This table covers 11 crystals of two elements. Their elastic constant C11 and shear modulus were calculated with MEAM using LAMMPS.

| crystal | structure | C11 (GPa) | shear modulus (GPa) |
|---|---|---|---|
| CoNi2 | CdI2 type | 346 | 92.7 |
| TiN | rock salt | 616 | 192.5 |
| AlN | rock salt | 479 | 214.8 |
| CoNi4 | I4/m | 297 | 92.5 |
| Ni3Pd4 | R-3m | 296 | 61.2 |
| SiC | wurtzite | 472 | 145.4 |
| Li3Mg5 | Im-3m | 29 | 12.3 |
| Fe7Ni2 | P-31m | 268 | 50.8 |
| AlN | zinc blende | 289 | 66.9 |
| AlPd8 | I4/mmm | 277 | 45.6 |
| Al3Co | P4/mmm | 204 | 49.7 |

The shear modulus ranges from 12.3 GPa for Li3Mg5 to 214.8 GPa for AlN (rock salt). Crystals with a higher shear modulus tend to have a higher elastic constant C11 as well. Against the trend, AlN (rock salt) combines a higher shear modulus than TiN (214.8 GPa versus 192.5 GPa) with a lower elastic constant C11 (479 GPa versus 616 GPa). Averaged over the 3 crystals that contain nitrogen, the shear modulus is 158.1 GPa, against 68.8 GPa for the rest.